**Band gaps calculated for crystals of two elements**

The table gives the band gaps calculated for 10 crystals of two elements. The calculations were performed with Quantum ESPRESSO at the PBEsol level. Prior to these calculations, all structures were relaxed at the PBE+D3(BJ) level. Unlike the other columns, the mean atomic mass is determined by the composition alone and was not calculated.

| crystal | mean atomic mass (u) | band gap (eV) |
|---|---|---|
| CrO3 (Ama2) | 25.0 | 1.94 |
| MoO3 (Ama2) | 36.0 | 2.15 |
| TiS3 (P2_1/m) | 36.0 | 0.16 |
| VS2 (CdI2 type) | 38.4 | 0.00 |
| SnS2 (CdI2 type) | 60.9 | 1.11 |
| CdCl2 (R-3m) | 61.1 | 3.28 |
| AuO2 (Cmcm) | 76.3 | 0.00 |
| ZrBr (R-3m) | 85.6 | 0.00 |
| CdBr2 (R-3m) | 90.7 | 2.60 |
| InTe (C2/m) | 121.2 | 0.00 |

For the crystals in the table, the band gap gives no clear indication of the mean atomic mass.